The table covers 8 crystals of space group P-4m2 that contain arsenic. Their density, band gap and lattice parameter a were not measured but calculated, using rev-vdW-DF2 as implemented in CP2K 2026.2. The mean atomic mass in the table was not a result of the calculations but followed from the formula.

```
crystal,density (g/cm³),mean atomic mass (u),band gap (eV),a (Å)
Al2Ga2As3P,4.08,56.1,0.959,4.02
Ga2AsP,4.60,61.3,0.660,3.98
Al2Ga2SbAs3,4.44,67.5,0.495,4.15
Ga3CuAs2Se2,5.18,72.6,0.000,4.04
AlInAs2,4.62,72.9,0.427,4.20
GaInAs2,5.20,83.6,0.000,4.22
In2AsP,4.99,83.9,0.000,4.29
Ga3AuAs2Se2,6.01,89.2,0.000,4.08
```

The largest lattice parameter a in the table belonged to In2AsP (4.29 Å), the smallest to Ga2AsP (3.98 Å). A higher mean atomic mass tended to go with a larger lattice parameter a in this table. An example that did not follow was Ga3AuAs2Se2 against AlInAs2. The mean atomic mass was 89.2 u for Ga3AuAs2Se2 and 72.9 u for AlInAs2, yet the lattice parameter a of Ga3AuAs2Se2 (4.08 Å) was smaller than that of AlInAs2 (4.20 Å). The 3 crystals that contain indium had a mean lattice parameter a of 4.24 Å, the others one of 4.05 Å.